Calculated elastic constant C11, longitudinal speed of sound, elastic constant C12 and band gap of crystals that contain magnesium

For 12 crystals that contain magnesium I computed the elastic constant C11, longitudinal speed of sound, elastic constant C12 and band gap with LDA in CP2K. The table gives the results.

| crystal | C11 (GPa) | longitudinal speed of sound (km/s) | C12 (GPa) | band gap (eV) |
|---|---|---|---|---|
| La3Mg (Cu3Au type) | 55.1 | 3.27 | 25.44 | 0.00 |
| MgZnTe2 (R3m) | 72.5 | 3.79 | 31.65 | 1.32 |
| Mg3SeS2 (I-4m2) | 86.5 | 5.64 | 31.37 | 2.65 |
| MgSiP2 (I-42d) | 126.3 | 7.34 | 53.30 | 1.29 |
| MgS (rock salt) | 168.4 | 7.79 | 36.38 | 2.48 |
| Ca3MgO4 (P4/mmm) | 245.8 | 8.46 | 71.34 | 3.64 |
| MgGeN2 (P3m1) | 266.9 | 7.49 | 100.17 | 0.37 |
| MgSiN2 (P3m1) | 310.0 | 9.48 | 111.33 | 1.81 |
| MgTiO3 (R-3) | 352.5 | 8.82 | 155.54 | 3.65 |
| MgGeO3 (R-3) | 379.1 | 8.05 | 139.91 | 4.12 |
| Mg2TiSiO6 (R3) | 393.8 | 9.25 | 161.23 | 3.50 |
| MgB2 (P6/mmm) | 442.3 | 10.82 | 54.90 | 0.00 |

MgB2 has the highest longitudinal speed of sound in the table (10.82 km/s), and La3Mg has the lowest longitudinal speed of sound (3.27 km/s). Most crystals with a higher elastic constant C11 also have a higher longitudinal speed of sound. This does not hold for MgGeO3 and MgSiN2. With 379.1 GPa against 310.0 GPa, MgGeO3 has the higher elastic constant C11, yet its longitudinal speed of sound is lower: 8.05 km/s against 9.48 km/s.